### Calculated outward shift of the neighbours, defect formation energy and density of states near the Fermi level of titanium vacancies in crystals that contain nitrogen

Below are calculated outward shift of the neighbours, defect formation energy and density of states near the Fermi level for 11 titanium vacancies in crystals that contain nitrogen. The values come from r2SCAN calculations run in VASP 6.6.1.

```
crystal    crystal structure                                              defect  mean outward shift of neighbours (Å)  defect formation energy (eV)  DOS within 0.4 eV of the Fermi level (states/eV per atom)
ZrTiCN                   R3m                        Ti vacancy, cell of 27 atoms                                 0.135                          5.78                                                      0.195
HfTi3C2N2               Pmmm  Ti vacancy (next to 2 C and 4 N), cell of 31 atoms                                 0.120                          4.89                                                      0.232
Zr2Ti2CN3                R3m          Ti vacancy (next to 6 N), cell of 31 atoms                                 0.115                          3.51                                                      0.268
ZrTiN2                  Amm2          Ti vacancy (site 1 of 3), cell of 23 atoms                                 0.112                          2.43                                                      0.314
TiMoN2                  Pmm2                        Ti vacancy, cell of 31 atoms                                 0.105                          5.32                                                      0.244
ZrTi4N5                 C2/m          Ti vacancy (site 2 of 2), cell of 29 atoms                                 0.100                          2.86                                                      0.322
ZrTi2N3               I4/mmm                        Ti vacancy, cell of 29 atoms                                 0.099                          2.36                                                      0.277
ZrTi3N4                Pm-3m                        Ti vacancy, cell of 31 atoms                                 0.097                          2.95                                                      0.410
HfTi3N4                 R-3m          Ti vacancy (site 2 of 2), cell of 31 atoms                                 0.085                          3.42                                                      0.373
Ti7WN8                 P-3m1          Ti vacancy (site 1 of 3), cell of 31 atoms                                 0.081                          2.82                                                      0.464
Ti4MoN5                 C2/m          Ti vacancy (site 1 of 2), cell of 29 atoms                                 0.076                          2.94                                                      0.321
```

A higher density of states near the Fermi level mostly goes with a smaller outward shift of the neighbours. Compare the Ti vacancy in ZrTi3N4 and the Ti vacancy in Ti4MoN5: density of states near the Fermi level 0.410 states/eV per atom and 0.321 states/eV per atom, outward shift of the neighbours 0.097 Å and 0.076 Å. Despite the higher density of states near the Fermi level, the Ti vacancy in ZrTi3N4 has the larger outward shift of the neighbours.

Crystals that contain carbon, 3 in total, average 0.232 states/eV per atom in density of states near the Fermi level. The remaining crystals average 0.341 states/eV per atom. A similar density of states near the Fermi level does not imply a similar outward shift of the neighbours: the Ti vacancy in ZrTi4N5 has 0.322 states/eV per atom and 0.100 Å, the Ti vacancy in Ti4MoN5 has 0.321 states/eV per atom and 0.076 Å. The defects are neutral, and their energies are for atoms exchanged with the pure elements.